Listed here are 9 crystals that contain iodine with their effective hole mass and minimum direct gap, calculated with PBEsol in GPAW. We took the structures from earlier relaxations with PBE. The mean atomic mass is not a calculated result. It follows from the formula.

| crystal | hole mass (mₑ) | minimum direct gap (eV) | mean atomic mass (u) |
|---|---|---|---|
| CsSnI3 (P4/mbm) | 0.1 | 0.557 | 126.5 |
| CsGeI3 (P4/mbm) | 0.1 | 0.587 | 117.2 |
| Cs2SnPbI6 (P4/mmm) | 0.1 | 0.785 | 135.3 |
| Li2CuTeS3I (Cm) | 0.8 | 1.118 | 53.5 |
| CsPbI3 (P4/mbm) | 0.2 | 1.469 | 144.2 |
| TlPbI3 (Cmcm) | 0.8 | 2.069 | 158.5 |
| CsPbI2Cl (Pmmm) | 0.5 | 2.320 | 125.9 |
| CsInI2 (P-3m1) | 1.2 | 2.456 | 125.4 |
| Sr2IBrCl2 (R3m) | 1.5 | 4.093 | 75.5 |

Where the minimum direct gap is larger, the effective hole mass is usually larger too. The tendency does not hold for CsPbI2Cl and Li2CuTeS3I. Although the minimum direct gap of CsPbI2Cl is larger (2.320 eV against 1.118 eV), its effective hole mass is smaller (0.5 mₑ against 0.8 mₑ). The 6 crystals that contain caesium have a mean effective hole mass of 0.4 mₑ. The others have a mean of 1.0 mₑ.